**Table of Young's modulus, elastic constant C12 and volume per atom: crystals that contain phosphorus**

Here are the Young's modulus, elastic constant C12 and volume per atom of 8 crystals that contain phosphorus. None of these values is taken from experiment: each comes from my own MACE-MPA-0 calculation in MACE.

```
crystal,structure,Young's modulus (GPa),C12 (GPa),volume per atom (Å³)
GaIn2Sb2P,I-4m2,57.91,23,30.6
Cu4PbP10,R3m,71.36,61,18.7
Al3Ga4As6P,I-4m2,92.61,33,23.1
BP,wurtzite,247.40,94,11.8
MnSnPN,P3m1,48.06,37,16.8
GaAlP2,P3m1,112.31,64,20.9
Nb5P6,P6_3/mcm,185.11,62,16.4
NbP,rock salt,195.07,20,15.2
```

The Young's modulus and the volume per atom tend to move in opposite directions: where the Young's modulus is higher, the volume per atom is mostly smaller. Not every pair follows this. For Al3Ga4As6P the Young's modulus is 92.61 GPa and for MnSnPN it is 48.06 GPa, so Al3Ga4As6P has the higher Young's modulus, yet the volume per atom of Al3Ga4As6P, 23.1 Å³, is larger than that of MnSnPN, 16.8 Å³. The 3 crystals that contain gallium have a mean volume per atom of 24.9 Å³. For the others the mean is 15.8 Å³. Among these crystals, the volume per atom of GaIn2Sb2P is largest, at 30.6 Å³, while that of BP is smallest, at 11.8 Å³. Some of these crystals exist only on paper, and calculations like mine do not show which of them can be made.